### Comparing maximum shift of a host atom, maximum atomic spin moment and outward shift of the neighbours in point defects in crystals that contain cobalt

The table below lists the maximum shift of a host atom, maximum atomic spin moment and outward shift of the neighbours of 9 point defects in crystals that contain cobalt. All values were calculated with PBEsol in VASP 6.6.1.

\begin{tabular}{lrrrrr}
\hline
crystal & crystal structure & defect & max. shift of a host atom (Å) & max. spin moment of an atom (μB) & mean outward shift of neighbours (Å) \\
\hline
CaCo2As2 & I4/mmm & As-on-Co antisite, cell of 25 atoms & 0.595 & 0.631 & 0.2 \\
Li2NbCo3O8 & R-3m & Co vacancy, cell of 27 atoms & 0.309 & 0.552 & 0.2 \\
Sr2CoReO6 & I4/m & Sr vacancy, cell of 29 atoms & 0.293 & 2.499 & 0.0 \\
Co3Sn2S2 & R-3m & Sn vacancy (8-fold site), cell of 27 atoms & 0.094 & 0.000 & 0.1 \\
Al3FeCo2Ni2 & I4mm & Co-on-Al antisite (site 1 of 3), cell of 32 atoms & 0.082 & 2.729 & 0.0 \\
CoNi3Si8 & Pm-3m & Co-on-Si antisite, cell of 24 atoms & 0.079 & 1.158 & 0.1 \\
Al6CoPt3 & P3m1 & Co-on-Al antisite (site 4 of 6), cell of 30 atoms & 0.074 & 1.695 & 0.0 \\
Fe7Co & Im-3m & Co vacancy, cell of 31 atoms & 0.064 & 2.351 & -0.1 \\
FeCo2Si & Heusler & Fe-on-Co antisite, cell of 32 atoms & 0.016 & 2.708 & 0.0 \\
\hline
\end{tabular}

The maximum atomic spin moment spans a range from 0.000 μB for the Sn vacancy in Co3Sn2S2 up to 2.729 μB for the Co-on-Al antisite in Al3FeCo2Ni2. These are the smallest and largest values in the table. As a rule, crystals with a larger maximum atomic spin moment have a smaller outward shift of the neighbours, though the rule does not hold in every case. The Co-on-Al antisite in Al3FeCo2Ni2 does not follow this pattern. Its maximum atomic spin moment of 2.729 μB is larger than the 2.351 μB of the Co vacancy in Fe7Co, yet its outward shift of the neighbours, 0.0 Å, is larger than that of the Co vacancy in Fe7Co (-0.1 Å). A second exception appears when we compare the As-on-Co antisite in CaCo2As2 with the Sn vacancy in Co3Sn2S2. The maximum atomic spin moment of the As-on-Co antisite in CaCo2As2 is 0.631 μB, against 0.000 μB for the Sn vacancy in Co3Sn2S2, yet its outward shift of the neighbours of 0.2 Å is larger than the 0.1 Å of the Sn vacancy in Co3Sn2S2. On average, the maximum atomic spin moment is 2.596 μB for the 3 crystals that contain iron and 1.089 μB for all the others.